## Ionisation energy, band gap and electron affinity for a set of films that contain magnesium

Below are the ionisation energy, band gap and electron affinity of 9 films that contain magnesium. They come from PBE calculations in GPAW. The crystal structures were relaxed with PBEsol beforehand.

```
crystal              crystal structure                     film  ionisation energy (eV)  band gap (eV)  electron affinity (eV)
MgCdS2(110)                     P4/mmm                   10.6 Å                    4.84          0.458                   4.382
Sr2MgH6(10-10)                   P-3m1                    4.7 Å                    2.45          1.187                   1.267
MgO(110)                     rock salt                   10.4 Å                    4.62          2.121                   2.503
CaMgC2N4(010)                     C2/m                    3.4 Å                    5.68          3.957                   1.720
Mg5Si5Sb2As8(11-20)                  –  10 Å, Sb at the surface                    4.53          0.317                   4.212
MgZnS2(11-20)                      R3m                    3.9 Å                    6.39          3.180                   3.208
MgSiN2(100)                     Pna2_1                   13.2 Å                    4.80          2.292                   2.504
Mg2HgSi3N6(110)                      –  10 Å, Hg at the surface                    5.57          2.153                   3.415
CaMgS2(11-20)                     R-3m                    7.7 Å                    4.81          2.303                   2.509
```

A trend links the two properties. When the band gap is larger, the ionisation energy is usually higher as well. Compare MgO(110) with MgCdS2(110). The band gap of MgO(110) is larger, at 2.121 eV against 0.458 eV. But its ionisation energy is lower, at 4.62 eV against 4.84 eV.

Another exception involves CaMgS2(11-20) and Mg2HgSi3N6(110). CaMgS2(11-20) has the larger band gap, with 2.303 eV compared with 2.153 eV for Mg2HgSi3N6(110). Even so, its ionisation energy of 4.81 eV is lower than the 5.57 eV of Mg2HgSi3N6(110). The highest ionisation energy in the table belongs to MgZnS2(11-20) (6.39 eV). The lowest ionisation energy belongs to Sr2MgH6(10-10) (2.45 eV).